For 14 phosphorus-doped crystals, the change in volume per atom and distance to the site's neighbours were calculated with PET-MAD-S 1.6 using UPET 0.3.1, and the results are given below.

| crystal | crystal structure | defect | change in volume (%) | mean distance to neighbours (Å) |
|---|---|---|---|---|
| TaC | P6_3mc | P-doped, cell of 32 atoms | -2.26 | 1.80 |
| InSb | zinc blende | P-doped, cell of 32 atoms | -1.91 | 2.61 |
| Pb2TeSe | R-3m | P-doped, cell of 28 atoms | -1.03 | 2.96 |
| SiO2 | P4_12_12 | P-doped, cell of 48 atoms | -0.72 | 1.53 |
| SiC | P6_3mc | P-doped, cell of 32 atoms | -0.63 | 1.83 |
| Si2GeSn | P-4m2 | P-doped, +2.4% biaxial strain in the (001) plane, cell of 32 atoms | -0.63 | 2.39 |
| BaCu2Se2 | I4/mmm | P-doped, cell of 25 atoms | -0.62 | 2.29 |
| Si12Ge3Sn | Cm | P-doped, cell of 48 atoms | -0.40 | 2.36 |
| Sn2Pb3S5 | C2/m | P-doped, cell of 30 atoms | -0.19 | 2.88 |
| Si3Sn5 | P-43m | P-doped, cell of 32 atoms | 0.05 | 2.66 |
| AlB2 | P6/mmm | P-doped, cell of 72 atoms | 2.03 | 1.85 |
| Zr3HfCN3 | P3m1 | P-doped, cell of 32 atoms | 2.67 | 2.44 |
| TiC | rock salt | P-doped, cell of 32 atoms | 2.70 | 2.32 |
| SiC7 | P-43m | P-doped, cell of 32 atoms | 4.14 | 1.85 |

Sorting by change in volume per atom gives no clear order in distance to the site's neighbours.